# Films that contain nickel, calculated density of states near the Fermi level and mean nearest-neighbour distance

Values of density of states near the Fermi level and mean nearest-neighbour distance are given for 16 films that contain nickel. All were obtained from r2SCAN+rVV10 calculations performed with the unnamed plane-wave code.

```
crystal          crystal structure                     film  DOS within 0.2 eV of the Fermi level (states/eV per atom)  mean nearest-neighbour distance (Å)
NiIrSi2(010)                     –  12 Å, Ir at the surface                                                      0.309                                2.307
HfNi3(0001)                   R-3m                   12.7 Å                                                      0.415                                2.520
Co2NiSi6(11-20)              P-3m1                    3.8 Å                                                      0.476                                2.267
Ta2Ni3(110)                 P4/nmm                    8.9 Å                                                      0.573                                2.481
GaNi7P2(100)                I4/mmm                    3.6 Å                                                      0.852                                2.219
GaNiPdAs(010)               Pmn2_1                   16.9 Å                                                      0.425                                2.394
NiPtSiGe(010)               P2_1/m                    5.3 Å                                                      0.537                                2.300
Ni2PdIrSi4(010)                  –  12 Å, Pd at the surface                                                      0.351                                2.324
Ga4Ni3(001)                   C2/m                    4.6 Å                                                      0.545                                2.373
CoNi2IrSi4(010)                  –  12 Å, Co at the surface                                                      0.375                                2.276
AlNi(10-10)                   R-3m                    5.5 Å                                                      0.687                                2.388
NiSi(100)                     Pmmn                   17.7 Å                                                      0.285                                2.307
Ni2Cu7(10-10)                P-31m                   11.2 Å                                                      0.636                                2.439
NiSb2(010)                    Pnnm                   15.7 Å                                                      0.441                                2.503
Ni2PtIrSi4(010)                  –  12 Å, Pt at the surface                                                      0.363                                2.316
Ni3Si(311)              Cu3Au type                    6.3 Å                                                      0.904                                2.260
```

The highest and lowest values of the density of states near the Fermi level are those of Ni3Si(311) (0.904 states/eV per atom) and NiSi(100) (0.285 states/eV per atom). The density of states near the Fermi level does not vary in any consistent way with the mean nearest-neighbour distance among these crystals. Although their mean nearest-neighbour distance is almost equal, 2.394 Å for GaNiPdAs(010) and 2.388 Å for AlNi(10-10), the two differ clearly in density of states near the Fermi level: 0.425 states/eV per atom against 0.687 states/eV per atom.